# Calculated values of volume per atom and density across crystals of space group P4/mmm

The table below lists the volume per atom and density of 13 crystals of space group P4/mmm, calculated with PBE in the unnamed code. Note on the mean atomic mass: it follows from the composition and is not an output of the calculations.

| crystal | volume per atom (Å³) | mean atomic mass (u) | density (g/cm³) |
|---|---|---|---|
| Na2Al2O | 21.9 | 23 | 1.8 |
| MgZn3O4 | 10.0 | 36 | 5.9 |
| ZrHCl4 | 38.1 | 39 | 1.7 |
| Zr2PdSi4Ge | 16.6 | 59 | 5.9 |
| ZnCu | 13.0 | 64 | 8.2 |
| ZrTaS3 | 21.0 | 74 | 5.8 |
| SrNb | 25.9 | 90 | 5.8 |
| GeSn5Se6 | 27.0 | 95 | 5.8 |
| Ge3SnTe4 | 28.7 | 106 | 6.1 |
| GaSbTe4 | 62.5 | 117 | 3.1 |
| NbSnTe4 | 34.6 | 120 | 5.8 |
| FePt | 14.0 | 125 | 14.8 |
| W3C | 14.0 | 141 | 16.7 |

At 62.5 Å³, the volume per atom of GaSbTe4 is the largest in the set. At the other end, MgZn3O4 has a volume per atom of 10.0 Å³. There is a broad tendency for a higher density to go with a smaller volume per atom. The tendency does not hold for Ge3SnTe4 and ZrTaS3. The density is 6.1 g/cm³ for Ge3SnTe4 and 5.8 g/cm³ for ZrTaS3, while the volume per atom is 28.7 Å³ and 21.0 Å³ respectively, so the volume per atom of Ge3SnTe4 is larger. Although the atoms of Ge3SnTe4 take up more room than those of ZrTaS3, Ge3SnTe4 has the higher density, because its mean atomic mass of 106 u exceeds the 74 u of ZrTaS3. Another such case is NbSnTe4. Its density is higher than that of Na2Al2O (5.8 g/cm³ and 1.8 g/cm³ respectively), yet its volume per atom is larger (34.6 Å³ as opposed to 21.9 Å³). Since the atoms of NbSnTe4 are heavier on average (120 u against 23 u for Na2Al2O), NbSnTe4 ends up denser than Na2Al2O, even with the larger volume per atom. The mean volume per atom is 41.9 Å³ among the 3 crystals that contain tellurium and 20.1 Å³ among the rest. A near-identical density, 5.9 g/cm³ for MgZn3O4 and 5.8 g/cm³ for NbSnTe4, does not bring a similar volume per atom. The values are 10.0 Å³ and 34.6 Å³.